# Calculated Debye temperature and effective electron mass for crystals of space group Pm-3m

Debye temperature and effective electron mass were calculated for 6 crystals of space group Pm-3m with AM05 in SIESTA 5.4.2 and are collected below. The mean atomic mass column comes from the formula, not from the calculations.

\begin{tabular}{lrrr}
\hline
crystal & elastic Debye temperature (K) & electron mass (mₑ) & mean atomic mass (u) \\
\hline
RbNa3F4 & 364.64 & 0.544 & 29 \\
K4H3I & 209.70 & 0.526 & 36 \\
Rb3NaF4 & 245.81 & 0.535 & 44 \\
K4ICl3 & 187.31 & 0.432 & 49 \\
K4HI3 & 143.40 & 0.627 & 67 \\
K4I3Cl & 142.11 & 0.367 & 72 \\
\hline
\end{tabular}

In most rows a higher mean atomic mass goes with a lower Debye temperature. Exception: Rb3NaF4 has the higher mean atomic mass (44 u vs 36 u for K4H3I), but its Debye temperature is higher (245.81 K vs 209.70 K). The highest Debye temperature belongs to RbNa3F4 (364.64 K) and the lowest to K4I3Cl (142.11 K).